Mean nearest-neighbour distance and elastic constant C12 across crystals of space group Pm-3m

The table lists mean nearest-neighbour distance and elastic constant C12 for 11 crystals of space group Pm-3m, all computed with r2SCAN in VASP 6.6.1.

```
crystal  mean nearest-neighbour distance (Å)  C12 (GPa)
NbV3C4                                 2.126        137
ZrV3C4                                 2.157        134
YRh3B                                  2.262        111
Hf3MoC4                                2.279        133
Ti3SnC                                 2.293        150
Mg3GaN                                 2.302         52
Zr4CN3                                 2.309        117
YIn3N4                                 2.366        116
Sc3AlGe                                2.711          7
Y3InP4                                 2.832         37
Bi                                     3.250         11
```

At 150 GPa, the elastic constant C12 of Ti3SnC is the highest here. The elastic constant C12 of Sc3AlGe, 7 GPa, is the lowest. Crystals with a larger mean nearest-neighbour distance mostly have a lower elastic constant C12. Ti3SnC breaks the pattern relative to ZrV3C4, with a larger mean nearest-neighbour distance (2.293 Å vs 2.157 Å) but a higher elastic constant C12 (150 GPa vs 134 GPa). YRh3B and Zr4CN3 go against the trend too. The mean nearest-neighbour distance is larger for Zr4CN3 (2.309 Å against 2.262 Å), but the elastic constant C12 of Zr4CN3 is higher (117 GPa against 111 GPa). Mg3GaN and Zr4CN3 have nearly the same mean nearest-neighbour distance (2.302 Å, 2.309 Å) but clearly different elastic constant C12: 52 GPa vs 117 GPa.